Crystals of space group P3m1 that contain selenium: calculated density and volume per atom

The table lists the density and volume per atom of 13 crystals of space group P3m1 that contain selenium, calculated with PBE+D3(BJ) in GPAW. The column of mean atomic mass is determined by the formula, not by the calculations.

```
crystal,density (g/cm³),mean atomic mass (u),volume per atom (Å³)
Bi2SbSe3,7.60,129.44,28.27
W2Mo2Te3Se5,8.70,111.44,21.27
Ta4Se7S,8.72,109.05,20.76
ReSeS,9.28,99.08,17.73
W3SnSe5S3,8.04,96.77,19.99
Re2SeS3,8.77,91.26,17.28
In8Se5S3,5.26,88.10,27.83
TaW3SeS7,7.96,86.32,18.02
ZrPtSe2S2,6.53,84.73,21.55
Nb2TeSe2S,6.47,83.90,21.54
NbVSe2S2,5.34,60.99,18.95
AlGa3SeS3,3.80,51.41,22.48
Al8Se5S3,3.14,44.18,23.33
```

A larger volume per atom is, in most cases, accompanied by a lower density. The trend does not hold for Bi2SbSe3 and NbVSe2S2. Although the volume per atom of Bi2SbSe3 is larger (28.27 Å³ compared with 18.95 Å³), its density is higher, at 7.60 g/cm³ against 5.34 g/cm³.

Heavier atoms make Bi2SbSe3 the denser of the two. With a mean atomic mass of 129.44 u against 60.99 u for NbVSe2S2, it is denser despite the larger volume per atom. Bi2SbSe3 has the largest volume per atom in the table, and Re2SeS3 has the smallest volume per atom.